In VASP, we ran LAK calculations on 9 crystals of space group P3m1. The table holds the resulting net spin moment per atom and Fermi velocity. Before these calculations, the structures had been relaxed with another method, PBE. The mean atomic mass in the table is not a result of the calculations. It follows directly from the chemical formula.

| crystal | net moment per atom (μB) | mean Fermi velocity (×10⁵ m/s) | mean atomic mass (u) |
|---|---|---|---|
| MnGeN2 | 1.139 | 2.81 | 39 |
| AlCo2Cu | 0.898 | 3.52 | 52 |
| Fe2CoNi | 2.035 | 3.33 | 57 |
| Fe2NiCu | 1.578 | 3.71 | 58 |
| CoNiCu | 0.865 | 4.13 | 60 |
| Co2CuAg | 0.932 | 5.08 | 72 |
| InCo2Cu | 0.963 | 2.50 | 74 |
| NiCuRh | 0.447 | 5.77 | 75 |
| VPbSbN | 0.347 | 8.08 | 98 |

The net spin moment per atom ranges from 0.347 μB for VPbSbN to 2.035 μB for Fe2CoNi. The net spin moment per atom and the Fermi velocity tend to move in opposite directions in this table, although not every pair of crystals follows the pattern. One exception is Fe2CoNi, whose net spin moment per atom of 2.035 μB is larger than the 0.963 μB of InCo2Cu, whilst its Fermi velocity, 3.33 ×10⁵ m/s, is higher than 2.50 ×10⁵ m/s.